## Minimum direct gaps computed for a set of crystals that contain gallium

Below are the calculated minimum direct gaps of 7 crystals that contain gallium. The calculations used PBE+D3(BJ) as implemented in GPAW 26.7.0. All crystals were first relaxed with PBEsol, and the calculations were then performed on the relaxed structures. The mean atomic mass depends only on the formula of a crystal and is therefore not part of the calculated results.

```
crystal     structure  minimum direct gap (eV)  mean atomic mass (u)
AlGaIn6N8          Pm                    0.173                    56
Ga3InAs2P2         Cm                    0.796                    67
AlGaSe3            Cm                    1.003                    67
Ga2AsP             Cm                    1.065                    61
AlGaS3             Cm                    1.401                    39
GaCu2BS4          I-4                    1.840                    42
AlGaO3             Cm                    3.417                    29
```

- There is a general tendency for a larger minimum direct gap to go with a lower mean atomic mass.
- The comparison of AlGaSe3 with AlGaIn6N8 runs against the tendency: the minimum direct gap of AlGaSe3 is larger (1.003 eV against 0.173 eV), whereas its mean atomic mass is higher (67 u against 56 u).
- Within the series AlGaO3 3.417 eV, AlGaS3 1.401 eV, AlGaSe3 1.003 eV, where one element is replaced by the next one down its group, the minimum direct gap decreases every time.
- Among these crystals, AlGaO3 has the largest minimum direct gap, 3.417 eV, and AlGaIn6N8 has the smallest, 0.173 eV.